The following values of outward shift of the neighbours, maximum shift of a host atom and defect formation energy were computed for 17 chlorine vacancies in crystals that contain chlorine. All calculations were performed with PBEsol in the unnamed code.

| crystal | crystal structure | defect | mean outward shift of neighbours (Å) | max. shift of a host atom (Å) | defect formation energy (eV) |
|---|---|---|---|---|---|
| Rb2WCl6 | Fm-3m | Cl vacancy, cell of 35 atoms | 0.344 | 0.344 | 3.19 |
| Cs2InAgBr3Cl3 | Fmm2 | Cl vacancy (4-fold site), cell of 29 atoms | 0.195 | 0.215 | 2.04 |
| K3I2Cl | C2/m | Cl vacancy, +2.4% biaxial strain in the (11-20) plane, cell of 23 atoms | 0.086 | 0.126 | 4.35 |
| Rb3Cr2Cl9 | P6_3/mmc | Cl vacancy (5-fold site), cell of 27 atoms | 0.084 | 0.297 | 2.31 |
| Zr4BrN4Cl3 | – | Cl vacancy (site 1 of 2), sheet, cell of 35 atoms | 0.077 | 0.084 | 4.09 |
| K2BrCl | P4/mmm | Cl vacancy, cell of 31 atoms | 0.076 | 0.083 | 4.40 |
| K2PtCl4 | P4/mmm | Cl vacancy, cell of 27 atoms | 0.025 | 0.155 | 3.02 |
| Na6MnCl8 | Fm-3m | Cl vacancy (5-fold site), cell of 29 atoms | 0.010 | 0.135 | 4.08 |
| Na6BrCl5 | C2/m | Cl vacancy (site 1 of 3), cell of 35 atoms | 0.006 | 0.027 | 4.46 |
| PbClF | Pmmn | Cl vacancy, −2% biaxial strain in the (100) plane, cell of 23 atoms | -0.013 | 0.046 | 3.51 |
| LiCl | Immm | Cl vacancy, +1.5% biaxial strain in the (110) plane, cell of 53 atoms | -0.014 | 0.017 | 4.64 |
| La5Pb3Cl | P6_3/mcm | Cl vacancy, cell of 35 atoms | -0.063 | 0.073 | 4.06 |
| PbCl2 | Pnma | Cl vacancy (3-fold site), cell of 23 atoms | -0.103 | 0.714 | 3.19 |
| CaCl2O4 | – | Cl vacancy, sheet, cell of 27 atoms | -0.370 | 0.693 | 1.04 |
| K2BrClO6 | R3m | Cl vacancy, cell of 69 atoms | -0.389 | 1.256 | 1.67 |
| KClO3 | P2_1/m | Cl vacancy, cell of 39 atoms | -0.526 | 1.338 | 1.58 |
| Cd2PCl | R3m | Cl vacancy, cell of 27 atoms | -0.579 | 0.842 | 2.39 |

At one end of the range lies the Cl vacancy in KClO3, whose maximum shift of a host atom of 1.338 Å is the largest in the table. At the other end lies the Cl vacancy in LiCl, with 0.017 Å. A tendency can be seen in the table: where the defect formation energy is higher, the maximum shift of a host atom is usually smaller.

The trend does not hold for the Cl vacancy in K3I2Cl and the Cl vacancy in PbClF: although the Cl vacancy in K3I2Cl has the higher defect formation energy of the two (4.35 eV against 3.51 eV), its maximum shift of a host atom of 0.126 Å is larger than the 0.046 Å of the Cl vacancy in PbClF. The same is observed for the Cl vacancy in PbCl2 relative to the Cl vacancy in Cs2InAgBr3Cl3: with 3.19 eV against 2.04 eV, the defect formation energy of the Cl vacancy in PbCl2 is higher, and yet its maximum shift of a host atom is larger, at 0.714 Å compared with 0.215 Å. The 3 crystals that contain oxygen have a mean maximum shift of a host atom of 1.096 Å, whereas the mean for the others is 0.226 Å.

Neutral defects are considered, and the energies are referred to the pure elements as the source and sink of atoms.